Computed volume per atom and maximum zone-centre phonon frequency without LO shift across a set of crystals that contain boron

Listed here are 8 crystals that contain boron together with their volume per atom and maximum zone-centre phonon frequency without LO shift, which were obtained from MACE-MPA-0 calculations in MACE 0.3.16. The mean atomic mass is not a calculated result but follows directly from the chemical formula.

| crystal | structure | volume per atom (Å³) | mean atomic mass (u) | max. phonon at Γ, no LO shift (cm⁻¹) |
|---|---|---|---|---|
| CaTaB4C4 | P4/m | 8.982 | 31 | 1325.10 |
| LaB5C | P4mm | 9.909 | 29 | 1289.07 |
| Sc4In2BN7 | I4mm | 11.662 | 37 | 1082.20 |
| AlCu2BC2 | P-6m2 | 10.464 | 31 | 966.91 |
| B4Sb2AsN | R3m | 14.425 | 47 | 925.86 |
| FeCoB2 | I-4m2 | 7.803 | 34 | 739.41 |
| HfB | rock salt | 14.328 | 95 | 233.97 |
| ZrB | rock salt | 14.889 | 51 | 229.95 |

- In most cases, a higher mean atomic mass goes together with a larger volume per atom.
- This does not hold for FeCoB2 compared with LaB5C. With a higher mean atomic mass, 34 u versus 29 u, FeCoB2 nonetheless has a smaller volume per atom, 7.803 Å³ versus 9.909 Å³.
- On average, crystals that contain carbon (3 of them) show a volume per atom of 9.785 Å³, and the others one of 12.621 Å³.
- With 14.889 Å³, ZrB shows the largest volume per atom in the table, while the smallest volume per atom, 7.803 Å³, belongs to FeCoB2.